This table covers 7 crystals of two elements. Its columns hold the phonon-limited resistivity at 300 K, elastic constant C12, elastic constant C11 and Young's modulus, which we obtain from r2SCAN calculations in the unnamed code.

```
crystal	structure	resistivity from phonons at 300 K (μΩ cm)	C12 (GPa)	C11 (GPa)	Young's modulus (GPa)
NbC	NiAs type	36.0	179.84	564.96	352
LuAl3	Cu3Au type	6.9	40.39	184.59	175
AlPd	CsCl type	7.3	150.33	210.90	158
AlCu	R-3m	5.5	109.07	173.88	131
LiZn	Fd-3m	7.3	38.12	65.49	75
Nb2C	CdI2 type	23.0	153.30	426.35	271
TaSi2	P6_422	29.9	75.21	384.28	372
```

We find the highest phonon-limited resistivity at 300 K for NbC, at 36.0 μΩ cm, and the lowest phonon-limited resistivity at 300 K for AlCu, at 5.5 μΩ cm. On the whole, the crystals with the higher elastic constant C11 also have the higher phonon-limited resistivity at 300 K. Compare LuAl3 and LiZn. The elastic constant C11 of LuAl3 is higher, 184.59 GPa against 65.49 GPa, but its phonon-limited resistivity at 300 K is lower: 6.9 μΩ cm against 7.3 μΩ cm. The mean phonon-limited resistivity at 300 K comes to 6.6 μΩ cm for the 3 crystals that contain aluminium, against 24.1 μΩ cm for the rest.